Table of maximum atomic spin moment and density of states near the Fermi level for crystals of four elements

Below you'll find 13 crystals of four elements with their maximum atomic spin moment and density of states near the Fermi level. These are calculated values. The method was PBEsol, run in GPAW. The structures were not relaxed with the method used here. That step was done with PBE. Mean atomic mass needs no calculation here. The formula alone gives it.

| crystal | mean atomic mass (u) | max. spin moment of an atom (μB) | DOS within 0.2 eV of the Fermi level (states/eV per atom) |
|---|---|---|---|
| FeRuBi2O6 (R3) | 67.1 | 3.6 | 0.644 |
| FeCu2SnS4 (I-42m) | 53.7 | 3.0 | 0.384 |
| FeCo2Ni4Pt (P4mm) | 75.4 | 2.8 | 0.995 |
| YZrFe2Co2 (Imm2) | 68.3 | 2.0 | 0.931 |
| YHfFe2Co2 (Imm2) | 82.8 | 2.0 | 0.932 |
| Mn2Al2GaGe (P4mm) | 51.0 | 2.0 | 0.301 |
| FeCoNi2B2 (Fmm2) | 42.3 | 2.0 | 0.931 |
| Mn2Al2GaSi (P4mm) | 43.6 | 1.9 | 0.304 |
| Co2PdPtGe2 (P-6m2) | 94.1 | 1.2 | 0.860 |
| SrCaRu2O6 (I-42m) | 42.6 | 1.1 | 0.584 |
| ZrTiCoSi2 (I-4m2) | 50.8 | 0.7 | 0.942 |
| Co3Pd3Si2Ge (P-6) | 69.4 | 0.6 | 0.938 |
| Al3CoPtRu (P4mm) | 72.7 | 0.2 | 0.365 |

Maximum atomic spin moment and density of states near the Fermi level don't seem to be related here in any clear way. The 6 crystals that contain iron have a mean maximum atomic spin moment of 2.6 μB. The others average 1.1 μB.